**Computed maximum shift of a host atom and outward shift of the neighbours of point defects in crystals that contain nitrogen**

The values of maximum shift of a host atom and outward shift of the neighbours in the table come from PET-OMat-S calculations in UPET on 10 point defects in crystals that contain nitrogen.

```
crystal      crystal structure                                             defect  max. shift of a host atom (Å)  mean outward shift of neighbours (Å)
TiTaWN3                   P3m1                 W-on-Ti antisite, cell of 24 atoms                           0.03                                −0.019
Nb2VN3                     R32                 Nb-on-V antisite, cell of 24 atoms                           0.04                                 0.040
GaAl3N4                  P-43m                Ga-on-Al antisite, cell of 32 atoms                           0.06                                 0.056
Ga3InN4                   P3m1          N vacancy (site 3 of 4), cell of 31 atoms                           0.11                                −0.010
Sc2AlIn2N5                 R3m  Al-on-In antisite (site 1 of 2), cell of 40 atoms                           0.15                                −0.147
InAlN2                  Pmc2_1          N vacancy (site 1 of 2), cell of 31 atoms                           0.20                                 0.000
Al3Ga2In3N8               P3m1          N vacancy (site 6 of 8), cell of 47 atoms                           0.22                                −0.028
Al2PN                      R3m   P-on-Al antisite (4-fold site), cell of 28 atoms                           0.23                                −0.232
YSc3InN5                    Cm         Sc vacancy (site 2 of 3), cell of 29 atoms                           0.25                                 0.178
TaNbCN                    Amm2         Ta vacancy (site 1 of 3), cell of 23 atoms                           0.33                                 0.030
```

The Sc vacancy in YSc3InN5 shows the largest outward shift of the neighbours in the table (0.178 Å), while the P-on-Al antisite in Al2PN shows the smallest (−0.232 Å). We find no clear link between the outward shift of the neighbours and the maximum shift of a host atom in this set. Averaged over the 5 crystals that contain aluminium, the outward shift of the neighbours comes to −0.070 Å, against 0.044 Å for the rest.